### Films with (110) faces: ionisation energy, electron affinity and band gap

Here we collect calculated values of the ionisation energy, electron affinity and band gap for 12 films with (110) faces. Every value comes from LDA calculations run in GPAW 26.7.0. The geometries used here come from an earlier relaxation with PBE.

| crystal | crystal structure | film | ionisation energy (eV) | electron affinity (eV) | band gap (eV) |
|---|---|---|---|---|---|
| SiGe(110) | zinc blende | 11.9 Å, H-capped | 4.598 | 3.7 | 0.9 |
| Sn(110) | diamond | 9.4 Å, H-capped | 4.745 | 4.5 | 0.2 |
| GaSb(110) | zinc blende | 4.4 Å | 5.067 | 4.2 | 0.9 |
| HgTe(110) | – | 7 Å, Te at the surface | 5.115 | 4.4 | 0.7 |
| InAs(110) | zinc blende | 6.6 Å | 5.139 | 4.7 | 0.5 |
| SiC(110) | zinc blende | 13.9 Å, H-capped | 5.213 | 3.6 | 1.6 |
| AlAs(110) | zinc blende | 18.2 Å | 5.508 | 4.6 | 0.9 |
| ZnGeP2(110) | I-42d | 5.8 Å | 5.614 | 5.3 | 0.3 |
| TlI(110) | rock salt | 15.1 Å | 5.655 | 3.4 | 2.3 |
| HfSiO4(110) | F-43m | 11.7 Å | 5.837 | 5.0 | 0.8 |
| AlP(110) | zinc blende | 9.7 Å | 5.873 | 4.9 | 1.0 |
| AlN(110) | zinc blende | 6.2 Å | 6.024 | 3.6 | 2.5 |

The electron affinity and the band gap tend to move in opposite directions: a larger electron affinity mostly goes with a smaller band gap. One case running against this is HfSiO4(110), whose electron affinity (5.0 eV) exceeds that of Sn(110) (4.5 eV) while its band gap (0.8 eV) is larger than that of Sn(110) (0.2 eV). Another counter-example is given by AlP(110) and HgTe(110). Although AlP(110) has a larger electron affinity (4.9 eV, against 4.4 eV for HgTe(110)), its band gap of 1.0 eV is larger than the 0.7 eV found for HgTe(110). Of the crystals listed, ZnGeP2(110) has the largest electron affinity (5.3 eV) and TlI(110) the smallest (3.4 eV).